## Table of mean nearest-neighbour distance, band gap and longitudinal speed of sound for crystals that contain potassium

This page collects calculated mean nearest-neighbour distance, band gap and longitudinal speed of sound for 6 crystals that contain potassium. The calculations used PBE in SIESTA.

```
crystal     structure  mean nearest-neighbour distance (Å)  band gap (eV)  longitudinal speed of sound (km/s)
KNa3I4          Pm-3m                               3.3400          3.627                               2.786
K2O      antifluorite                               2.7886          1.900                               4.810
K4SnTe4         P-43m                               3.1111          0.628                               2.453
RbK3H4          Pm-3m                               2.9031          3.096                               3.934
K4H3Br          Pm-3m                               3.0860          3.250                               3.916
Cs3KCl4         Pm-3m                               3.4571          4.721                               3.033
```

Of all entries, K2O has the highest longitudinal speed of sound, 4.810 km/s. K4SnTe4 has the lowest one, 2.453 km/s. In this table, the mean nearest-neighbour distance tends to drop as the longitudinal speed of sound rises. Cs3KCl4 and K4SnTe4 go against this tendency. Cs3KCl4 has the higher longitudinal speed of sound (3.033 km/s against 2.453 km/s), but its mean nearest-neighbour distance is larger (3.4571 Å against 3.1111 Å).

Expect PBE band gaps to be on the small side. Measured values are usually larger.